## Calculated band gap and formation energy of crystals of space group P6_422

For 12 crystals of space group P6_422, the band gap and formation energy were calculated with PBE. The calculations were run in VASP 6.6.1, and the results are collected in the table below. The mean atomic mass is determined by the formula and does not depend on the calculations.

```
crystal,band gap (eV),mean atomic mass (u),formation energy (eV/atom)
WPb2,0.000,199,1.0898
WSn2,0.000,140,0.5191
MoSn2,0.194,111,0.1948
CrSn2,0.000,96,0.3617
WSi2,0.000,80,-0.2690
TaSi2,0.000,79,-0.4734
NbCu2,0.000,73,0.2280
WC2,0.000,69,1.2116
SnO2,1.818,50,-1.2790
CrSi2,0.352,36,-0.3567
VSi2,0.000,36,-0.4852
BSbO4,1.993,33,-1.4833
```

The formation energy ranges from −1.4833 eV/atom for BSbO4 to 1.2116 eV/atom for WC2. The table shows a tendency for the mean atomic mass to grow as the formation energy grows. The tendency does not hold for WC2 and MoSn2: WC2 has the higher formation energy, 1.2116 eV/atom against 0.1948 eV/atom, but a lower mean atomic mass, 69 u against 111 u. Down the group, the formation energy does not change in one direction: CrSn2 0.3617 eV/atom, MoSn2 0.1948 eV/atom, WSn2 0.5191 eV/atom. Averaged over the 4 crystals that contain tungsten, the formation energy is 0.6379 eV/atom. The remaining crystals average −0.4116 eV/atom.